# Density of states near the Fermi level, mean nearest-neighbour distance and surface energy computed for a set of films with (001) faces that contain platinum

The table lists density of states near the Fermi level, mean nearest-neighbour distance and surface energy for 11 films with (001) faces that contain platinum, calculated with PBE in CP2K 2026.2.

| crystal | crystal structure | film | DOS within 0.2 eV of the Fermi level (states/eV per atom) | mean nearest-neighbour distance (Å) | surface energy (J/m²) |
|---|---|---|---|---|---|
| PtIr3(001) | Pmmn | 10.9 Å | 1.26 | 2.66 | 3.0 |
| Pt(001) | fcc | 15.9 Å | 1.99 | 2.79 | 1.9 |
| PtGe(001) | Pnma | 12.2 Å | 0.38 | 2.52 | 1.1 |
| Pt2Mo(001) | Immm | 8.4 Å | 0.94 | 2.73 | 2.3 |
| PtSi(001) | Pnma | 9.0 Å | 0.42 | 2.42 | 1.5 |
| CoNi2PtSi4(001) | P2_1/m | 7.7 Å | 0.47 | 2.33 | 1.6 |
| CoPtSi2(001) | P2_1 | 14.1 Å | 0.37 | 2.36 | 1.0 |
| NbPt2(001) | Immm | 8.5 Å | 1.14 | 2.80 | 2.2 |
| CoPtSiGe(001) | P2_1 | 11.0 Å | 0.47 | 2.38 | 1.0 |
| PtSn4(001) | Ccce | 9.8 Å | 0.55 | 2.74 | 0.6 |
| VPt2(001) | Immm | 8.4 Å | 1.30 | 2.70 | 2.3 |

There is a general tendency for a larger mean nearest-neighbour distance to go with a higher density of states near the Fermi level. A departure from this pattern is seen for PtSn4(001) and PtIr3(001). Their mean nearest-neighbour distances are 2.74 Å and 2.66 Å, so PtSn4(001) has the larger mean nearest-neighbour distance, but the densities of states near the Fermi level are 0.55 states/eV per atom and 1.26 states/eV per atom, so the density of states near the Fermi level of PtSn4(001) is lower. Of the crystals in the table, 4 contain silicon. Their mean density of states near the Fermi level is 0.43 states/eV per atom, against 1.08 states/eV per atom for the others. For Pt(001) and NbPt2(001), the mean nearest-neighbour distance is nearly equal (2.79 Å against 2.80 Å), whereas the density of states near the Fermi level differs markedly (1.99 states/eV per atom against 1.14 states/eV per atom).